Calculated formation energy, bulk modulus and volume per atom of crystals that contain titanium

The following table holds calculated formation energy, bulk modulus and volume per atom for 15 crystals that contain titanium. UPET 0.3.1 was used with PET-OMAD-S for all of them. Keep in mind that some of these crystals exist only on paper. The calculations do not show which of them can be made.

```
crystal	structure	formation energy (eV/atom)	bulk modulus (GPa)	volume per atom (Å³)
Ti2NbAl12Mo	Pmmm	-0.380	116	15.3
TiVGe4	F222	-0.385	127	14.9
SrTiSi2	Pmc2_1	-0.373	61	21.5
Zr2TiOs3	P-3m1	-0.522	214	16.3
TiVSi4	Amm2	-0.541	145	13.3
ZrTiPd2Si4	Pm	-0.586	140	15.4
ZrTiNbN3	Imm2	-1.687	262	10.6
HfTi3Ge2	I4mm	-0.699	124	16.6
Ti2Nb2CN3	Pmmm	-1.416	277	10.1
Hf3Ti2TaN6	C2/m	-1.798	280	10.6
HfTiN2	C2/m	-1.930	264	10.4
Hf3TiN4	Pm-3m	-1.927	248	10.9
Ti2CdPb	Pmmm	0.005	95	19.0
TiPdSi2	Pmn2_1	-0.620	157	14.1
HfTiSi2Ge2	F222	-0.548	126	15.7
```

Ti2CdPb has the highest formation energy, with 0.005 eV/atom. HfTiN2 has the lowest, with -1.930 eV/atom. Crystals with a higher formation energy mostly have a lower bulk modulus. Compare Zr2TiOs3 with HfTi3Ge2. Zr2TiOs3 has a formation energy of -0.522 eV/atom, HfTi3Ge2 one of -0.699 eV/atom. Still, Zr2TiOs3 has a higher bulk modulus, with 214 GPa against 124 GPa. Averaged over the 5 crystals that contain nitrogen, the formation energy is -1.752 eV/atom. Averaged over the others, it is -0.465 eV/atom.